Ruthenium-doped crystals: maximum gap near the Fermi level, maximum atomic spin moment and change in volume per atom

The workflow computed maximum gap near the Fermi level, maximum atomic spin moment and change in volume per atom for 10 ruthenium-doped crystals. It used r2SCAN as the method and the unnamed code as the program. The results are collected in the following table.

```
crystal    crystal structure                      defect  max. gap near the Fermi level (eV)  max. spin moment of an atom (μB)  change in volume (%)
LiLa2FeO6                R-3  Ru-doped, cell of 40 atoms                                0.85                              2.47                 1.977
GaN              zinc blende  Ru-doped, cell of 32 atoms                                1.20                              0.48                 1.107
GaCuSe2                I-42d  Ru-doped, cell of 40 atoms                                0.35                              1.98                 0.808
ZrO2                P4_2/nmc  Ru-doped, cell of 48 atoms                                0.81                              1.26                 0.730
ZnS                   P6_3mc  Ru-doped, cell of 48 atoms                                0.53                              1.31                 0.066
CaF2                fluorite  Ru-doped, cell of 24 atoms                                1.89                              3.32                -0.124
V2O5                    Pmmn  Ru-doped, cell of 28 atoms                                0.91                              0.41                -0.446
SnO2                P4_2/mnm  Ru-doped, cell of 24 atoms                                0.93                              1.31                -1.400
SnS2                   Fd-3m  Ru-doped, cell of 24 atoms                                0.69                              1.26                -1.456
CdTe             zinc blende  Ru-doped, cell of 32 atoms                                0.49                              1.51                -1.597
```

Knowing the change in volume per atom of a crystal in this table says little about its maximum atomic spin moment.